## Table of films with (11-20) faces that contain ruthenium with their surface energy and mean nearest-neighbour distance

This covers 6 films with (11-20) faces that contain ruthenium. The surface energy and mean nearest-neighbour distance in the table were all obtained from PBEsol calculations in VASP.

| crystal | crystal structure | film | surface energy (J/m²) | mean nearest-neighbour distance (Å) |
|---|---|---|---|---|
| CoRuSi2Sb2(11-20) | R3m | 4.2 Å | 0.80 | 2.3335 |
| NiRuSi4(11-20) | R-3m | 7.7 Å | 1.51 | 2.3466 |
| IrRuSi4(11-20) | R-3m | 5.7 Å | 1.57 | 2.4026 |
| NiRu(11-20) | R-3m | 5.2 Å | 2.96 | 2.4453 |
| PtRu(11-20) | WC type | 4.1 Å | 2.73 | 2.4857 |
| IrRu(11-20) | WC type | 5.4 Å | 3.72 | 2.5553 |

There is a general tendency for the surface energy to be higher where the mean nearest-neighbour distance is larger, with some exceptions. It doesn't hold for PtRu(11-20) and NiRu(11-20). With 2.4857 Å against 2.4453 Å, PtRu(11-20) has the larger mean nearest-neighbour distance of the two, yet its surface energy (2.73 J/m²) is lower than that of NiRu(11-20) (2.96 J/m²). The mean nearest-neighbour distance ranges from 2.3335 Å for CoRuSi2Sb2(11-20) up to 2.5553 Å for IrRu(11-20).